Band gaps of crystals that contain chlorine

For 11 crystals that contain chlorine we calculated the band gaps with LDA, using GPAW, and the results are collected in the table below. The geometries used here come from earlier relaxations with PBE. The column of mean atomic masses is derived from the formulas, not from the calculations. LDA usually gives band gaps smaller than those measured. Calculations of this kind do not show whether all of these crystals can be made, and some of them exist only on paper.

```
crystal      structure  mean atomic mass (u)  band gap (eV)
KNaCl2            R-3m                 33.25          4.540
MgCuPCl          I-4m2                 38.57          0.000
NaCuCl2           P3m1                 39.36          0.612
Rb2SnCl6         Fm-3m                 55.82          2.258
Na2Ta2P3Cl3       Amm2                 60.72          0.000
RbLaCl4           R-3m                 61.03          3.950
Cs3K2Cl5        P4/mmm                 65.42          4.475
Ta2Cu2P3Cl3       Amm2                 68.83          0.000
BaCl2            P-62m                 69.41          4.306
AgCl         rock salt                 71.66          0.601
Cs2TaCl6         Fm-3m                 73.27          0.000
```

Within this table, the mean atomic mass and the band gap show no clear relation to each other.